We report the volume per atom and band gap of 7 crystals of space group Immm, calculated at the SCAN+rVV10 level with VASP.

```
crystal  volume per atom (Å³)  band gap (eV)
MgSn2S3                22.318            0.2
Rh2Ru                  13.405            0.0
Rh2Ir                  13.467            0.0
PdRh2                  13.846            0.0
HfPb3O8                13.512            0.3
NiRh2                  12.481            0.0
MgPb2S3                23.349            0.8
```

Across the table, the volume per atom spans from 12.481 Å³ in NiRh2 up to 23.349 Å³ in MgPb2S3. On the whole, the data show a positive tendency, with a larger band gap mostly found alongside a larger volume per atom. One exception is MgSn2S3 relative to HfPb3O8. The volume per atom is 22.318 Å³ for MgSn2S3 and 13.512 Å³ for HfPb3O8, but the band gap of MgSn2S3, 0.2 eV, is smaller than the 0.3 eV of HfPb3O8. Averaged over the 4 crystals that contain rhodium, the volume per atom is 13.300 Å³. For the other crystals the mean is 19.726 Å³.